Band gap, density and volume per atom for a set of crystals of two elements

We calculated band gap, density and volume per atom for 8 crystals of two elements. The method was PBEsol, and the program was VASP. Unlike the other columns, the mean atomic mass follows from the formula and was not calculated.

<table>
<tr><th>crystal</th><th>structure</th><th>band gap (eV)</th><th>density (g/cm³)</th><th>volume per atom (Å³)</th><th>mean atomic mass (u)</th></tr>
<tr><td>Co2Si</td><td>Pnma</td><td>0.00</td><td>7.88</td><td>10.3</td><td>48.65</td></tr>
<tr><td>GdCu3</td><td>Cu3Au type</td><td>0.00</td><td>8.82</td><td>16.4</td><td>86.97</td></tr>
<tr><td>PtSe2</td><td>R3m</td><td>0.00</td><td>9.68</td><td>20.2</td><td>117.67</td></tr>
<tr><td>TaSi2</td><td>P6_422</td><td>0.00</td><td>9.16</td><td>14.3</td><td>79.04</td></tr>
<tr><td>MoTe2</td><td>R3m</td><td>0.81</td><td>7.81</td><td>24.9</td><td>117.05</td></tr>
<tr><td>SnO2</td><td>C2/m</td><td>2.04</td><td>5.93</td><td>14.1</td><td>50.24</td></tr>
<tr><td>MgSe</td><td>P6_3mc</td><td>2.53</td><td>3.28</td><td>26.2</td><td>51.64</td></tr>
<tr><td>KBr</td><td>I4mm</td><td>4.34</td><td>2.81</td><td>35.1</td><td>59.50</td></tr>
</table>

The band gap and the density tend to move in opposite directions.